The bulk modulus, volume per atom and Young's modulus in this table came from MACE-MPA-0 calculations run in MACE, one for each of the 10 crystals that contain silicon.

```
crystal        structure  bulk modulus (GPa)  volume per atom (Å³)  Young's modulus (GPa)
MgZnSi2Sb4           I-4                46.7                29.720                   42.6
Zn3SiGe2P6            C2                76.1                20.278                   91.7
Hf2CoPd3Si4         C222               181.6                15.048                  171.1
MgZn2CdSi2O8        C2/m               165.2                10.579                  171.7
Co2PdPtSi2Ge2         Pm               160.9                14.089                  176.9
Ti3Co3SiGe2        P-62c               181.8                13.539                  194.3
Ti3Co2NiSi2Ge         Pm               181.3                13.320                  204.9
Co3Pd2MoSi3         Amm2               207.0                12.386                  212.6
HfNbSi              Pnma               169.0                17.598                  234.4
Zr3MoSi4              Pm               153.9                16.797                  235.6
```

The largest volume per atom in the table belonged to MgZnSi2Sb4 (29.720 Å³), and the smallest volume per atom belonged to MgZn2CdSi2O8 (10.579 Å³). On the whole, volume per atom and bulk modulus pulled in opposite directions here. Where the volume per atom was larger, the bulk modulus was mostly lower. One exception was Hf2CoPd3Si4 against MgZn2CdSi2O8. Hf2CoPd3Si4 had the larger volume per atom (15.048 Å³ against 10.579 Å³), yet its bulk modulus was higher, 181.6 GPa against 165.2 GPa. Among the 3 crystals that contain zinc, the average volume per atom was 20.192 Å³, against 14.682 Å³ among all the others.